We consider here 11 crystals that contain gallium, whose elastic constant C33, elastic constant C13 and elastic constant C11 were computed with PBE+D3(BJ) in the unnamed plane-wave code and are listed in the table that follows.

| crystal | structure | C33 (GPa) | C13 (GPa) | C11 (GPa) |
|---|---|---|---|---|
| GaCuO2 | P4mm | 38.7 | −8 | 126.39 |
| GaS | P6_3/mmc | 38.8 | 10 | 111.15 |
| Al3Ga5Se8 | P3m1 | 36.5 | 10 | 93.36 |
| GaSe | P6_3mc | 36.2 | 10 | 92.70 |
| Ga4TeSe2S | P3m1 | 35.3 | 11 | 88.68 |
| GaInS2 | P6_3mc | 38.6 | 11 | 87.63 |
| GaTlS2 | P-6m2 | 39.1 | 12 | 77.11 |
| GaInSe2 | P6_3mc | 37.5 | 11 | 74.12 |
| Ga3InTe4 | P3m1 | 33.0 | 12 | 66.14 |
| Ga2In2Te3S | R3m | 37.2 | 13 | 62.59 |
| GaInTe2 | P6_3mc | 35.1 | 10 | 59.34 |

The elastic constant C11 is highest for GaCuO2, with 126.39 GPa, and lowest for GaInTe2, with 59.34 GPa. The elastic constant C13 and the elastic constant C11 broadly move in opposite directions: where the one is higher, the other is usually lower. Compare GaTlS2 with GaInTe2: the elastic constant C13 is higher for GaTlS2 (12 GPa, against 10 GPa), whereas the elastic constant C11 is higher (77.11 GPa, against 59.34 GPa). The 5 crystals that contain indium have a mean elastic constant C11 of 69.96 GPa, the remainder one of 98.23 GPa. In the series GaInS2 87.63 GPa, GaInSe2 74.12 GPa, GaInTe2 59.34 GPa, only one element changes, moving down a group of the periodic table, and the elastic constant C11 falls at each step.